This table gives calculated substitution energy and density of states near the Fermi level for 12 point defects in crystals that contain titanium. All values come from PBE calculations that we run in GPAW.

```
crystal,crystal structure,defect,substitution energy (eV),DOS within 0.4 eV of the Fermi level (states/eV per atom)
ZrTiSi4,F222,"Hf-doped, cell of 36 atoms",0.16,0.36
TiNbGe4,Amm2,"Sc-doped, cell of 30 atoms",-0.66,0.48
HfTi2CN2,I4/mmm,"Sn-doped, cell of 30 atoms",5.60,0.35
TiTaAl6,P4/mmm,"Sc-doped, +1% biaxial strain in the (001) plane, cell of 32 atoms",0.20,0.33
Ti3NbSi8,Cm,"Hf-doped, cell of 24 atoms",0.21,0.36
TiSi,Cmmm,"Zr-doped, cell of 32 atoms",0.09,0.62
Ti9WGe6,Amm2,"Si-doped, cell of 32 atoms",-0.32,0.80
ZrTiN2,Amm2,"Hf-doped, cell of 24 atoms",-0.11,0.41
TiCrCo4,F-43m,"W-doped, cell of 24 atoms",1.04,1.50
TiNbSi2,Immm,"Mo-doped, cell of 32 atoms",0.43,0.52
ZrTi2H3,Ama2,"Sn-doped, cell of 24 atoms",-0.34,0.58
TiSi2,Fddd,"Ta-doped, cell of 36 atoms",0.15,0.34
```

The density of states near the Fermi level ranges from 0.33 states/eV per atom for Sc-doped TiTaAl6 up to 1.50 states/eV per atom for W-doped TiCrCo4. In this table, the density of states near the Fermi level and the substitution energy show no clear relation.

These energies describe neutral defects, with atoms exchanged with the pure elements.